# Lattice parameter c, electron–phonon coupling constant and phonon-limited resistivity at 300 K of crystals of space group P-62m that contain ruthenium

The values in the table were obtained from r2SCAN calculations in the unnamed plane-wave code and cover the lattice parameter c, electron–phonon coupling constant and phonon-limited resistivity at 300 K of 6 crystals of space group P-62m that contain ruthenium.

| crystal | c (Å) | electron–phonon coupling λ | resistivity from phonons at 300 K (μΩ cm) |
|---|---|---|---|
| AlRu5 | 4.317 | 1.0 | 66 |
| PtRu2 | 4.351 | 0.7 | 27 |
| NiRu2 | 4.154 | 0.5 | 26 |
| CoRu2 | 4.141 | 0.5 | 28 |
| ScRuGe | 3.465 | 0.4 | 77 |
| Sc3Al3Ga2Ru | 4.151 | 0.3 | 26 |

The lattice parameter c and the electron–phonon coupling constant mostly rose together: crystals with a larger lattice parameter c generally showed a larger electron–phonon coupling constant. Comparing PtRu2 with AlRu5 went against the tendency: the lattice parameter c of PtRu2 was larger (4.351 Å against 4.317 Å), yet its electron–phonon coupling constant was smaller (0.7 against 1.0). AlRu5 and PtRu2 had nearly the same lattice parameter c (4.317 Å and 4.351 Å) but a clearly different electron–phonon coupling constant: 1.0 against 0.7.